Comparing densities of states near the Fermi level across crystals of space group P4/mmm

This table lists the densities of states near the Fermi level of 10 crystals of space group P4/mmm. The values were calculated with PBEsol in Elk 10.4.9. Before these calculations, all structures were relaxed with r2SCAN. The mean atomic mass depends only on the chemical formula. It is therefore not a calculated property.

\begin{tabular}{lrr}
\hline
crystal & DOS within 0.2 eV of the Fermi level (states/eV per atom) & mean atomic mass (u) \\
\hline
TiMoN2 & 0.60 & 43.0 \\
CuAg & 0.29 & 85.7 \\
TaNbRu2 & 0.89 & 119.0 \\
HfMoN2 & 0.64 & 75.6 \\
Nb2CuRu & 0.83 & 87.6 \\
VMo7 & 0.58 & 90.3 \\
In2Au & 0.36 & 142.2 \\
TaCo6W & 0.95 & 89.8 \\
Ta5Mo3 & 0.90 & 149.1 \\
ZrMoN2 & 0.66 & 53.8 \\
\hline
\end{tabular}

The mean atomic mass does not show a clear connection to the density of states near the Fermi level here. I split the table into two groups. The 3 crystals that contain tantalum have a mean density of states near the Fermi level of 0.91 states/eV per atom. For the rest, the mean is 0.57 states/eV per atom.